# Computed band gaps for crystals that contain nitrogen

The band gaps of 17 crystals that contain nitrogen were computed at the HSEsol level with the unnamed code. The table below gives the results. Before these calculations, the structures were relaxed with r2SCAN. The mean atomic mass in the table was not a calculated result but followed from the formula.

| crystal | structure | mean atomic mass (u) | band gap (eV) |
|---|---|---|---|
| ZrTi3N4 | I4/mmm | 36.36 | 0.00 |
| H4NF | P6_3mc | 6.17 | 7.93 |
| Y2InN3 | P4/mmm | 55.78 | 1.08 |
| Ge2SiN4 | R3m | 32.77 | 3.17 |
| YScAl2N4 | P4/mmm | 30.48 | 1.55 |
| Si3N4 | Fd-3m | 20.04 | 4.68 |
| LuScGa6N8 | C2/m | 46.89 | 0.97 |
| ScAl2GaN4 | P4/mmm | 28.08 | 1.88 |
| ScAl2InN4 | P4/mmm | 33.72 | 1.49 |
| Sc4AlInN6 | C2/m | 33.81 | 2.00 |
| InAlN2 | C2/m | 42.45 | 2.60 |
| ZrNb3N4 | I4/mmm | 53.25 | 0.00 |
| TaNbN2 | Cmc2_1 | 75.47 | 0.00 |
| ZrHfTiN3 | P3m1 | 59.93 | 0.00 |
| Hf2AlN | P6_3/mmc | 99.49 | 0.00 |
| GaIn5N6 | P31m | 60.66 | 0.91 |
| YSc2InN4 | I-4m2 | 43.71 | 1.73 |

Crystals with a larger band gap mostly had a lower mean atomic mass. Y2InN3 and ZrTi3N4 went against this tendency. Y2InN3 had the larger band gap (1.08 eV against 0.00 eV), yet its mean atomic mass (55.78 u) was higher than that of ZrTi3N4 (36.36 u). The mean band gap was 0.00 eV for the 3 crystals that contain zirconium and 2.14 eV for all other entries.

Some of the crystals here exist only on paper, and the calculations did not indicate which of them can be made.